Calculated electron–phonon coupling constant, lattice parameter c, c-axis phonon-limited resistivity at 300 K and density are given for 7 crystals of space group P4_2/mmc. The calculations were done with PBEsol in the unnamed code.

| crystal | electron–phonon coupling λ | c (Å) | c-axis phonon-limited resistivity at 300 K (μΩ cm) | density (g/cm³) |
|---|---|---|---|---|
| ReW3 | 0.9 | 5.032 | 41.1 | 19.6 |
| AgO | 0.8 | 5.477 | 56.6 | 7.2 |
| TaW3 | 0.5 | 5.079 | 27.9 | 18.6 |
| CuO | 0.4 | 5.090 | 22.3 | 6.2 |
| ZrH | 0.4 | 4.984 | 17.1 | 6.0 |
| AlWMo2 | 0.3 | 4.974 | 23.0 | 11.2 |
| W3Mo | 0.3 | 4.995 | 14.8 | 16.9 |

Crystals with a higher c-axis phonon-limited resistivity at 300 K mostly have a larger electron–phonon coupling constant as well. This is a tendency, not a strict rule. Against this tendency, the electron–phonon coupling constant of AlWMo2 (0.3) is smaller than that of ZrH (0.4), although AlWMo2 has a higher c-axis phonon-limited resistivity at 300 K (23.0 μΩ cm against 17.1 μΩ cm). At the top of the range in c-axis phonon-limited resistivity at 300 K stands AgO, with 56.6 μΩ cm. At the bottom stands W3Mo, with 14.8 μΩ cm.